This table brings together 10 crystals of space group P-3m1 and reports their elastic constant C33 and elastic constant C13, which we compute with SevenNet-l3i5 in SevenNet.

```
crystal    C33 (GPa)  C13 (GPa)
IrRu             510     265.50
La2YAl3O9        383     103.81
MgCu2SiO4        356     122.54
ZnCu2O3          255     127.48
Mg3SO2           219      61.28
YIn2BiO6         166      97.24
BaSr2O3          144      47.96
MnNiBi2          129      64.74
KTlCl2            33      12.23
CsAg3O2           18      11.58
```

On the whole, the elastic constant C33 grows with the elastic constant C13: where the elastic constant C13 is higher, the elastic constant C33 is mostly higher too. ZnCu2O3 and La2YAl3O9 run against this trend: ZnCu2O3 has the higher elastic constant C13 (127.48 GPa against 103.81 GPa), yet its elastic constant C33 is lower, 255 GPa against 383 GPa. Of all entries, IrRu shows the highest elastic constant C33 (510 GPa), while CsAg3O2 shows the lowest (18 GPa).